Here we look at 10 films with (001) faces. For each one, PBEsol calculations in VASP gave the surface energy and density of states near the Fermi level shown in the table.

| crystal | crystal structure | film | surface energy (J/m²) | DOS within 0.2 eV of the Fermi level (states/eV per atom) |
|---|---|---|---|---|
| YSe(001) | rock salt | 5.7 Å | 0.5 | 0.40 |
| PtAs2(001) | C2/m | 22.1 Å | 0.8 | 0.39 |
| Co(001) | Fd-3m | 4.3 Å | 2.8 | 1.36 |
| Mn2Co(001) | Fmmm | 12.0 Å | 3.3 | 1.94 |
| Ta3SiGe5(001) | C2 | 20.1 Å | 2.0 | 0.56 |
| Al2GaAs3(001) | Immm | 11.2 Å | 0.8 | 0.39 |
| Co2Ni3(001) | Immm | 12.2 Å | 3.0 | 1.25 |
| Ru2Si(001) | Pnma | 14.8 Å | 2.7 | 0.84 |
| ZrAg(001) | P4/nmm | 19.6 Å | 2.5 | 0.89 |
| Rh(001) | fcc | 3.8 Å | 2.8 | 2.25 |

Crystals with a higher density of states near the Fermi level mostly have a higher surface energy as well. An exception is YSe(001): its density of states near the Fermi level is higher than that of PtAs2(001) (0.40 states/eV per atom against 0.39 states/eV per atom), yet its surface energy is lower (0.5 J/m² against 0.8 J/m²).